# Table of density, formation energy and volume per atom, crystals of space group C222_1

For 11 crystals of space group C222_1, the density, formation energy and volume per atom were calculated with PET-OMAD-S in UPET. The values are given below. The mean atomic mass is not a calculated result. It follows from the formula.

| crystal | mean atomic mass (u) | density (g/cm³) | formation energy (eV/atom) | volume per atom (Å³) |
|---|---|---|---|---|
| Si2C | 23 | 3.1 | 0.335 | 12.15 |
| Si3GeC2 | 30 | 3.8 | 0.131 | 13.23 |
| AlGa2AsPN | 48 | 4.6 | -0.463 | 17.07 |
| BaCaSi4 | 48 | 3.5 | -0.391 | 22.90 |
| MgZnCdS3 | 50 | 3.7 | -0.950 | 22.04 |
| Ga2CuPSeS | 57 | 4.8 | -0.489 | 19.89 |
| Zn5TeSeS3 | 63 | 4.9 | -0.682 | 21.43 |
| AlGaInAs3 | 73 | 4.9 | -0.298 | 24.54 |
| AlGaInSb2P | 81 | 4.9 | -0.164 | 27.41 |
| AlGa2In2Sb5 | 100 | 5.4 | -0.091 | 30.99 |
| Mg2CdHg2Te5 | 120 | 5.9 | -0.450 | 34.01 |

Mg2CdHg2Te5 has the highest density (5.9 g/cm³) and Si2C the lowest density (3.1 g/cm³). As a rule, the mean atomic mass rises with the density in this table. Si3GeC2 and BaCaSi4 run against this. Si3GeC2 has the higher density (3.8 g/cm³ against 3.5 g/cm³), but its mean atomic mass, 30 u, is lower than the 48 u of BaCaSi4. BaCaSi4 has the heavier atoms but is the less dense of the two, because its atoms take up more room: a volume per atom of 22.90 Å³ against 13.23 Å³ for Si3GeC2. Density is the mean atomic mass divided by the volume per atom, so this accounts for the difference. Mean density: 3.5 g/cm³ for the 3 crystals that contain silicon, 4.9 g/cm³ for all others.